**Table of longitudinal speed of sound, band gap and maximum zone-centre phonon frequency without LO shift for crystals of four elements**

Here we look at 13 crystals of four elements. The table shows their longitudinal speed of sound, band gap and maximum zone-centre phonon frequency without LO shift. We calculated these values with PBE, using CP2K 2026.2. Calculations like these cannot tell us whether every one of these crystals can be made. Some of them exist only on paper.

```
crystal	structure	longitudinal speed of sound (km/s)	band gap (eV)	max. phonon at Γ, no LO shift (cm⁻¹)
PbSbPO6	P312	5.3	2.036	708
Cs2AgAsCl6	Fm-3m	3.2	1.266	247
AlGaInN3	Imm2	7.0	1.037	668
GaInHgTe4	I-4	2.7	0.700	198
ZnSnTeSe	R3m	3.2	0.252	214
GaAuAsCl	I2_12_12_1	2.9	0.217	284
TaMnAlRh	F-43m	5.9	0.159	303
Hg4TeSeS2	P3m1	2.8	0.000	247
GaInSbAs	R3m	3.9	0.000	231
B3AsPN	P3m1	8.4	0.000	968
WMoSiC	P3m1	6.8	0.000	596
Cd4TeSeS2	P3m1	3.6	0.000	269
GaIn2As2P	Imm2	4.3	0.000	310
```

A pattern appears when we sort by maximum zone-centre phonon frequency without LO shift. As the maximum zone-centre phonon frequency without LO shift becomes higher, the longitudinal speed of sound mostly becomes higher. Some crystals may break the pattern. Not every crystal follows this trend. Compare GaAuAsCl with GaInSbAs. GaAuAsCl has the higher maximum zone-centre phonon frequency without LO shift of the two, 284 cm⁻¹ against 231 cm⁻¹. Yet its longitudinal speed of sound is lower, 2.9 km/s against 3.9 km/s. Now split the table into two groups. 4 crystals contain tellurium. Their mean longitudinal speed of sound is 3.1 km/s. The remaining crystals have a mean longitudinal speed of sound of 5.3 km/s. Let us start with the longitudinal speed of sound. B3AsPN has the highest longitudinal speed of sound in the table, at 8.4 km/s. GaInHgTe4 has the lowest, at 2.7 km/s.